Here we have calculated the maximum atomic spin moment and maximum gap near the Fermi level for 12 point defects in crystals that contain calcium, using LDA as the method and VASP as the program, and collected the results in a table.

```
crystal    crystal structure                                                              defect  max. spin moment of an atom (μB)  max. gap near the Fermi level (eV)
Sr3Ca2O5                C2/m                 O vacancy (next to 1 Ca and 5 Sr), cell of 29 atoms                              0.00                                2.83
CaZrO3                  P3m1  Lu-doped, +2% biaxial strain in the (0001) plane, cell of 30 atoms                              0.09                                3.45
CaMoO4                I4_1/a                                                              25% Ta                              0.11                                3.15
CaHf2O5                 Cmcm                                           H-doped, cell of 32 atoms                              0.14                                4.16
Ba2CaWO6                I4/m                                        Ba vacancy, cell of 29 atoms                              0.23                                2.87
CaLi6Cl8               Fm-3m                                          Pb-doped, cell of 30 atoms                              0.28                                3.01
SrCaO2                  R-3m                                           P-doped, cell of 28 atoms                              0.30                                1.68
CaMg3O8                  R-3                                        Mg vacancy, cell of 23 atoms                              0.30                                3.23
Sr2CaF6                P-3m1                                   Cu interstitial, cell of 37 atoms                              0.36                                1.78
BaCaCl2F2               P4mm                                                               25% S                              0.41                                3.07
CaClF                 P4/nmm                   12.5% O, +0.75% biaxial strain in the (001) plane                              0.47                                4.84
Ba2CaMoO6               I4/m                                                             16.7% F                              0.67                                2.38
```

The maximum gap near the Fermi level and the maximum atomic spin moment do not seem to follow each other in any clear way for the crystals listed. Of all the crystals listed, Ba2CaMoO6 with 16.7% F has the largest maximum atomic spin moment (0.67 μB) and the O vacancy in Sr3Ca2O5 the smallest (0.00 μB).